The table below lists the surface energy and mean nearest-neighbour distance of 9 films that contain tungsten, calculated with PET-MAD-S 1.6 in UPET 0.3.1.

| crystal | crystal structure | film | surface energy (J/m²) | mean nearest-neighbour distance (Å) |
|---|---|---|---|---|
| WSiGe(001) | Cmcm | 7.0 Å | 1.755 | 2.5542 |
| WMoSi2Ge2(100) | C2/m | 8.1 Å | 1.637 | 2.5579 |
| WMoN(11-20) | R3m | 4.3 Å | 3.176 | 1.9566 |
| WMoB4(11-20) | R3m | 4.5 Å | 3.048 | 1.8885 |
| WGe2(001) | I4/mmm | 4.1 Å | 1.362 | 2.6074 |
| NbW3(010) | Cmmm | 9.0 Å | 3.189 | 2.6984 |
| Nb2W3(010) | Fmmm | 6.8 Å | 2.992 | 2.7291 |
| TiW(010) | Cmmm | 11.4 Å | 2.602 | 2.6866 |
| TiW2(100) | Fmmm | 7.8 Å | 3.436 | 2.6339 |

The largest mean nearest-neighbour distance here is that of Nb2W3(010), 2.7291 Å, and the smallest is found for WMoB4(11-20), 1.8885 Å. The surface energy and the mean nearest-neighbour distance do not appear to be related in any clear way for these crystals. Compare WMoN(11-20) and NbW3(010). Their surface energies are close, 3.176 J/m² and 3.189 J/m², yet their mean nearest-neighbour distances are not: 1.9566 Å for WMoN(11-20) against 2.6984 Å for NbW3(010).